The band gap and electron affinity listed here for 12 films with (110) faces are calculated values (LDA, VASP). Before the property calculations, each structure was relaxed with PBEsol.

\begin{tabular}{lrrrr}
\hline
crystal & crystal structure & film & band gap (eV) & electron affinity (eV) \\
\hline
In3SbAs2(110) & – & 13 Å, Sb at the surface & 0.2 & 4.4 \\
CdGeAs2(110) & I-42d & 8.4 Å & 0.5 & 4.7 \\
SnPb4Se5(110) & I4/mmm & 12.1 Å & 0.6 & 3.9 \\
Hg2TeSe(110) & Pmc2\_1 & 3.9 Å & 0.9 & 4.5 \\
SiGe(110) & zinc blende & 11.8 Å, H-capped & 0.9 & 3.7 \\
Mg5Zn5Te6S4(110) & – & 11 Å, S at the surface & 1.4 & 4.2 \\
LiGaS2(110) & Pna2\_1 & 10.1 Å & 1.8 & 3.7 \\
SrO(110) & rock salt & 7.2 Å & 1.9 & 1.6 \\
MgO(110) & rock salt & 6.0 Å & 2.0 & 3.1 \\
Cs3I2Br(110) & P4/mmm & 6.3 Å & 3.6 & 1.8 \\
HfTiO4(110) & Pmc2\_1 & 3.6 Å & 3.7 & 4.0 \\
ThSiO4(110) & – & 13 Å, O at the surface & 4.2 & 3.1 \\
\hline
\end{tabular}

Crystals with a larger electron affinity tend to have a smaller band gap. An exception: HfTiO4(110) has a larger electron affinity than SrO(110) (4.0 eV against 1.6 eV), yet its band gap is larger (3.7 eV against 1.9 eV).